Volume per atom, band gap, formation energy and effective hole mass across crystals that contain scandium

For 19 crystals that contain scandium, the volume per atom, band gap, formation energy and effective hole mass were computed at the r2SCAN level with VASP 6.6.1. The table gives the results.

| crystal | volume per atom (Å³) | band gap (eV) | formation energy (eV/atom) | hole mass (mₑ) |
|---|---|---|---|---|
| LaSc2AlO6 (Pmn2_1) | 12.0 | 4.14 | -3.5305 | 1.6 |
| ScTaO4 (C2/m) | 13.8 | 4.10 | -3.4795 | 7.0 |
| Na3ScBr4F2 (I4/mmm) | 35.0 | 3.98 | -2.3644 | 2.6 |
| RbScHf2O6 (Amm2) | 13.8 | 3.92 | -3.4274 | 1.8 |
| Sc2SnPbO6 (R3) | 13.1 | 2.79 | -2.6804 | 2.7 |
| ScTaSn2O6 (Amm2) | 13.9 | 2.70 | -2.5380 | 0.6 |
| LuScIn2N4 (P2/m) | 12.6 | 2.11 | -1.0298 | 0.4 |
| Sc2BN3 (P3m1) | 11.9 | 2.00 | -1.1515 | 1.9 |
| LaScB2Se6 (R-3) | 25.5 | 1.83 | -1.0551 | 0.6 |
| YSc2In2N5 (C2/m) | 12.6 | 1.82 | -1.2430 | 0.6 |
| Sc2AlGa2N5 (R3m) | 10.0 | 1.78 | -1.2064 | 0.7 |
| Sc3AlIn3N7 (Cm) | 11.6 | 1.73 | -1.0556 | 0.8 |
| ScAl2InSe6 (Cm) | 24.3 | 1.32 | -1.0944 | 1.1 |
| Sc4InN5 (I4/m) | 11.7 | 1.32 | -1.7399 | 0.5 |
| LaScCdO4 (I4mm) | 14.5 | 1.29 | -2.4842 | 1.0 |
| Sc6AlInN8 (C2/m) | 11.3 | 0.99 | -1.7698 | 0.4 |
| ScN (P6_3/mmc) | 13.5 | 0.81 | -2.0939 | 0.4 |
| YSc2GaN4 (P4/mmm) | 12.0 | 0.68 | -1.5665 | 0.4 |
| YSc5N6 (C2/m) | 12.0 | 0.38 | -2.1493 | 0.4 |

In most pairs of crystals, the one with the larger effective hole mass also has the larger band gap. LaScCdO4 and LuScIn2N4 go against this tendency. LaScCdO4 has the larger effective hole mass (1.0 mₑ against 0.4 mₑ), yet its band gap, 1.29 eV, is smaller than that of LuScIn2N4, 2.11 eV. Averaged over the 6 crystals that contain oxygen, the effective hole mass is 2.5 mₑ. The remaining crystals average 0.8 mₑ.